Listed in the table are the band gaps of 9 crystals of space group P3m1, computed with LDA using the Elk 10.4.9 code. Before these calculations, the structures had been relaxed with another method, PBEsol. Unlike the other columns, the mean atomic mass needs no calculation of this kind, since it is fixed by the formula.

| crystal | band gap (eV) | mean atomic mass (u) |
|---|---|---|
| GaAlN2 | 2.881 | 31.2 |
| AlInAsP | 0.664 | 61.9 |
| GaAlAs2 | 0.592 | 61.6 |
| ZnCdHgTe3 | 0.000 | 126.9 |
| TiMoN | 0.000 | 52.6 |
| ZnSiN2 | 0.842 | 30.4 |
| Cd2AsBr | 0.000 | 94.9 |
| InBSbP | 0.171 | 69.6 |
| GaAlP2 | 1.367 | 39.7 |

Crystals with a higher mean atomic mass tend to have a smaller band gap, although the trend is not strict. Look at AlInAsP and TiMoN to see that the rule is not strict: AlInAsP has a higher mean atomic mass (61.9 u against 52.6 u), but a larger band gap (0.664 eV against 0.000 eV). For GaAlN2 2.881 eV, GaAlP2 1.367 eV, GaAlAs2 0.592 eV, where one element is replaced by the next one down the same group, the band gap goes down at each step. As a rule, band gaps from LDA are smaller than measured band gaps.